**Calculated Fermi velocity and density of states near the Fermi level of crystals that contain aluminium**

The Fermi velocity and density of states near the Fermi level in this table belong to 8 crystals that contain aluminium and result from calculations with AM05 in VASP 6.6.1. You start from structures that were already relaxed with PBE. You do not need a calculation for the mean atomic mass, since the formula already gives it.

| crystal | mean atomic mass (u) | mean Fermi velocity (×10⁵ m/s) | DOS within 0.2 eV of the Fermi level (states/eV per atom) |
|---|---|---|---|
| TiAl2Pt (Heusler) | 74.23 | 2.5 | 0.85 |
| TiAl (P4/mmm) | 37.42 | 3.7 | 0.93 |
| AlCu (C2/m) | 45.26 | 9.6 | 0.30 |
| Al2CoRh (P4/mmm) | 53.95 | 3.3 | 0.39 |
| Al2CoNi (P4/mmm) | 42.90 | 4.2 | 0.54 |
| NbAlRu2 (P4/mmm) | 80.51 | 4.3 | 0.30 |
| Al2CoPt (P4/mmm) | 76.99 | 5.6 | 0.40 |
| AlAg (R-3m) | 67.43 | 9.6 | 0.36 |

You can see a tendency for the Fermi velocity to be lower where the density of states near the Fermi level is higher. Al2CoNi and Al2CoRh go against the tendency. The density of states near the Fermi level of Al2CoNi is higher (0.54 states/eV per atom, compared with 0.39 states/eV per atom), and still its Fermi velocity is higher: 4.2 ×10⁵ m/s compared with 3.3 ×10⁵ m/s.